## Table of lattice parameter a and Poisson's ratio for crystals of space group P-4m2 that contain tin

The data set covers 6 crystals of space group P-4m2 that contain tin. For each of them the table gives the lattice parameter a and Poisson's ratio, calculated with LDA in CP2K 2026.2.

| crystal | a (Å) | Poisson's ratio |
|---|---|---|
| CdSnAs2 | 4.228 | 0.32 |
| Si5Sn3 | 4.085 | 0.23 |
| GeSn2C | 3.854 | 0.25 |
| Ge3Sn | 4.104 | 0.22 |
| SiSnS4 | 3.494 | 0.28 |
| SiGeSn2 | 4.221 | 0.23 |

The Poisson's ratio ranges from 0.22 for Ge3Sn up to 0.32 for CdSnAs2. The Poisson's ratio and the lattice parameter a appear unrelated in this set of crystals. The mean Poisson's ratio comes to 0.23 over the 3 crystals that contain germanium, and to 0.28 over all others.